Calculated with optB86b-vdW in VASP, the densities of states near the Fermi level of 12 crystals of four elements are collected in the table below. The crystal structures had been relaxed with PBEsol before these calculations. The mean atomic mass is not a calculated result but follows from the formula.

```
crystal             DOS within 0.2 eV of the Fermi level (states/eV per atom)  mean atomic mass (u)
ScCu2PS2 (I4/mmm)                                                       0.739                  44.5
ScPb2BiS6 (Fm-3m)                                                       0.623                  86.1
MnCoCS (Pmn2_1)                                                         0.603                  39.5
ZrHfV2Si4 (Pmmm)                                                        0.569                  60.5
ScPb2AsS6 (Fm-3m)                                                       0.551                  72.7
ZnCoGe2S4 (P4/mmm)                                                      0.490                  49.7
SrZnRuO4 (I4mm)                                                         0.471                  45.4
Ti2CuAuSi4 (P-4m2)                                                      0.461                  58.6
TiMoSi2Ge2 (C2)                                                         0.459                  57.5
SrTaZnO4 (I4mm)                                                         0.325                  56.8
TiNbPb2O6 (Amm2)                                                        0.278                  65.1
YScBN3 (I4mm)                                                           0.041                  31.1
```

At 0.739 states/eV per atom, the density of states near the Fermi level of ScCu2PS2 is the highest in the set. That of YScBN3, 0.041 states/eV per atom, is the lowest. The mean atomic mass gives no clear indication of the density of states near the Fermi level here. The 5 crystals that contain sulfur have a mean density of states near the Fermi level of 0.601 states/eV per atom, the others one of 0.372 states/eV per atom.